The table lists the elastic constant C44, shear modulus, elastic constant C12 and Debye temperature of 12 crystals of space group P4/mmm, all calculated with PET-MAD-S 1.6 in UPET.

| crystal | C44 (GPa) | shear modulus (GPa) | C12 (GPa) | elastic Debye temperature (K) |
|---|---|---|---|---|
| LaSc2S4Br | 7 | 15.3 | 58.32 | 242.3 |
| ZnPt | 95 | 64.9 | 103.25 | 284.9 |
| Ca3PbF8 | 31 | 37.0 | 63.68 | 387.8 |
| RbNaMg2F6 | 40 | 46.5 | 48.88 | 512.2 |
| MgZr2Ti | 44 | 25.0 | 30.36 | 271.5 |
| Na2TiMoO6 | 73 | 102.6 | 81.33 | 730.1 |
| CuAgCl2 | 4 | 5.4 | 52.82 | 128.7 |
| TaNbSi2 | 21 | 57.1 | 184.66 | 344.8 |
| CsRbClF | 6 | 9.4 | 16.57 | 172.4 |
| TiNbB2 | 105 | 128.0 | 133.88 | 687.5 |
| InPt6Sb | 65 | 55.1 | 145.81 | 232.1 |
| LaSc2S4Cl | 9 | 16.4 | 60.74 | 264.0 |

The shear modulus and the elastic constant C12 mostly go up together in this table. Compare RbNaMg2F6 and LaSc2S4Cl. The shear modulus of RbNaMg2F6 is higher, 46.5 GPa against 16.4 GPa, but its elastic constant C12 is lower: 48.88 GPa against 60.74 GPa. Splitting the table, we find a mean elastic constant C12 of 43.04 GPa among the 3 crystals that contain fluorine and 94.57 GPa among the remaining ones. We find the highest elastic constant C12 for TaNbSi2, at 184.66 GPa, and the lowest elastic constant C12 for CsRbClF, at 16.57 GPa.